## Results for crystals of space group P-43m: density and formation energy

For 10 crystals of space group P-43m, the density and formation energy were calculated with SevenNet-0, using SevenNet 0.13.0. The results are given in the table below.

| crystal | density (g/cm³) | formation energy (eV/atom) |
|---|---|---|
| Al4AsP3 | 2.7 | -0.61 |
| Si7Ge | 2.7 | 0.00 |
| ZrNF | 5.5 | -2.36 |
| Hf4Ni4SiPb3 | 11.7 | -0.39 |
| Ti4H3F5 | 4.3 | -1.71 |
| Ga4AsP3 | 4.3 | -0.41 |
| Cu4ICl3 | 4.7 | -0.39 |
| In4AsP3 | 4.8 | -0.22 |
| Na3CaLuSe4 | 3.6 | -1.24 |
| BaNa3LuSe4 | 3.7 | -1.24 |

The formation energy ranges from -2.36 eV/atom for ZrNF to 0.00 eV/atom for Si7Ge. There is no clear tendency linking the formation energy to the density here.